### Crystals that contain palladium: maximum zone-centre phonon frequency without LO shift, density and mean nearest-neighbour distance

Calculations with MACE-MPA-0 in MACE 0.3.16 gave the maximum zone-centre phonon frequency without LO shift, density and mean nearest-neighbour distance of 12 crystals that contain palladium, which are collected in the table. The mean atomic mass requires no calculation of the kind described here. It is fixed by the formula.

| crystal | max. phonon at Γ, no LO shift (cm⁻¹) | mean atomic mass (u) | density (g/cm³) | mean nearest-neighbour distance (Å) |
|---|---|---|---|---|
| Sr2PdO3 (Immm) | 522 | 54.9 | 5.84 | 2.197 |
| Ni6PdPtSi8 (Pm) | 388 | 54.9 | 7.09 | 2.311 |
| Pd4SiGe (P-6) | 384 | 87.7 | 9.72 | 2.502 |
| CoPdSiGe (P2_1) | 384 | 66.5 | 8.16 | 2.335 |
| La2AuPdSi4 (Amm2) | 336 | 86.7 | 7.02 | 2.643 |
| Rb2PdCl4 (P4/mmm) | 313 | 59.9 | 2.81 | 2.664 |
| Ta3CoPd2Ge3 (Amm2) | 277 | 114.7 | 12.45 | 2.495 |
| ScPdRu (Imma) | 268 | 84.1 | 8.15 | 2.723 |
| CoPdGe (P6_3/mmc) | 248 | 79.3 | 9.66 | 2.508 |
| Ni2Pd2Pt3 (R3m) | 243 | 130.8 | 15.00 | 2.653 |
| MnFe2CoPd8 (Pmm2) | 208 | 89.7 | 10.19 | 2.700 |
| In2Au2Pd (P-3m1) | 137 | 146.0 | 11.35 | 2.786 |

- Among these crystals the maximum zone-centre phonon frequency without LO shift is highest for Sr2PdO3 (522 cm⁻¹) and lowest for In2Au2Pd (137 cm⁻¹).
- As a tendency, the crystals whose mean nearest-neighbour distance is larger show a lower maximum zone-centre phonon frequency without LO shift.
- Rb2PdCl4 and CoPdGe do not follow the tendency. The mean nearest-neighbour distance is 2.664 Å for Rb2PdCl4 and 2.508 Å for CoPdGe, so larger for Rb2PdCl4, while the maximum zone-centre phonon frequency without LO shift of Rb2PdCl4 (313 cm⁻¹) is higher than that of CoPdGe (248 cm⁻¹).
- Of the crystals listed, 4 contain silicon. Their mean maximum zone-centre phonon frequency without LO shift is 373 cm⁻¹, while that of the others is 277 cm⁻¹.